**Comparing crystals that contain selenium by longitudinal speed of sound, minimum optical phonon frequency and elastic constant C12**

Here are 18 crystals that contain selenium with their longitudinal speed of sound, minimum optical phonon frequency and elastic constant C12. Every value comes from a SevenNet-0 calculation run in SevenNet.

| crystal | structure | longitudinal speed of sound (km/s) | min. optical phonon at Γ (cm⁻¹) | C12 (GPa) |
|---|---|---|---|---|
| CuSeCN | P6_3mc | 3.499 | 20.6 | 21.6 |
| Ge2SeS | R-3m | 4.529 | -134.3 | 24.4 |
| Ti4TeSe3 | P-6m2 | 4.791 | 73.1 | 46.2 |
| Eu2SeO | R-3m | 3.512 | 62.6 | 63.8 |
| GaIn2Cu3Se6 | P-4m2 | 3.671 | 31.3 | 31.9 |
| Zn2TeSe | P3m1 | 3.514 | 44.0 | 38.7 |
| ZnCd2HgSe4 | P3m1 | 3.282 | 23.8 | 38.6 |
| Pb7Se3S4 | R-3m | 3.126 | 20.1 | 27.6 |
| Cd2TeSe | P3m1 | 2.997 | 32.9 | 30.9 |
| Mg4Zn4Se3S5 | R3m | 5.045 | 27.5 | 43.7 |
| ZrHfSeC | R3m | 5.129 | 108.0 | 72.3 |
| KLiNb2Se4 | P-3m1 | 4.309 | 33.2 | 65.6 |
| YAgSeO | R3m | 3.841 | 86.2 | 64.6 |
| Ge4Te3Se | Pm-3m | 4.293 | -116.5 | 7.8 |
| ScGaAu2Se4 | P-3m1 | 3.202 | 10.2 | 26.1 |
| MgInAsSe | R3m | 3.896 | 54.2 | 30.2 |
| Mg6TeSeS4 | P3m1 | 5.065 | 30.9 | 37.4 |
| KAuSeO6 | P312 | 4.018 | 100.1 | 89.9 |

The minimum optical phonon frequency generally follows the elastic constant C12. Crystals with a higher elastic constant C12 mostly show a higher minimum optical phonon frequency, even if not all of them do. Mg4Zn4Se3S5 and MgInAsSe go against this trend. Mg4Zn4Se3S5 has the higher elastic constant C12 (43.7 GPa against 30.2 GPa), yet its minimum optical phonon frequency is lower, at 27.5 cm⁻¹ against 54.2 cm⁻¹. Of all the crystals here, ZrHfSeC has the highest minimum optical phonon frequency (108.0 cm⁻¹) and Ge2SeS the lowest (-134.3 cm⁻¹). Among the 3 crystals that contain oxygen, the mean minimum optical phonon frequency is 83.0 cm⁻¹. The remaining crystals average 17.3 cm⁻¹.

Phonon frequencies below zero in the table are really imaginary ones, listed as negative numbers for convenience. Wherever they appear, the structure as given is not stable.